**Computed outward shift of the neighbours and gap between filled and empty levels of selected point defects in crystals that contain oxygen**

Calculated values of outward shift of the neighbours and gap between filled and empty levels for 14 point defects in crystals that contain oxygen follow. Method: PBEsol. Program: SIESTA.

| crystal | crystal structure | defect | mean outward shift of neighbours (Å) | gap between filled and empty levels (eV) |
|---|---|---|---|---|
| Rb2WO4 | C2/m | O vacancy (site 1 of 3), cell of 27 atoms | 0.274 | 2.377 |
| MgZnO2 | R3m | O vacancy (next to 3 Mg and 1 Zn), cell of 27 atoms | -0.080 | 2.016 |
| KReO4 | I4_1/a | O vacancy, cell of 23 atoms | 0.152 | 1.841 |
| TaNbO5 | C2/m | Nb-on-Ta antisite, cell of 28 atoms | 0.006 | 1.550 |
| MgZn3O4 | Pm-3m | O vacancy (next to 2 Mg and 4 Zn), cell of 31 atoms | -0.044 | 1.497 |
| Ba3ZrSnO7 | I4mm | O vacancy (next to 1 Sn), cell of 23 atoms | -0.156 | 1.099 |
| Mg2Al3GaO8 | Cm | O vacancy (site 2 of 8), cell of 27 atoms | 0.003 | 1.000 |
| BiSbAs2O10 | P-1 | Sb-on-As antisite, cell of 28 atoms | 0.178 | 0.881 |
| WMoO6 | P4mm | W-on-Mo antisite, cell of 32 atoms | 0.005 | 0.104 |
| KH2Br3O | Pc | K vacancy, cell of 27 atoms | 0.044 | 0.000 |
| WO3 | ReO3 type | W vacancy, cell of 31 atoms | 0.018 | 0.000 |
| Hf2SiSnO8 | I-4m2 | Hf vacancy (4-fold site), cell of 23 atoms | -0.047 | 0.000 |
| Li2O | R-3m | Li vacancy, +1.6% biaxial strain in the (111) plane, cell of 23 atoms | 0.093 | 0.000 |
| MgO | rock salt | Mg vacancy, cell of 31 atoms | 0.102 | 0.000 |

In this set, the outward shift of the neighbours is no guide to the gap between filled and empty levels. Range of the outward shift of the neighbours: from -0.156 Å for the O vacancy in Ba3ZrSnO7 to 0.274 Å for the O vacancy in Rb2WO4.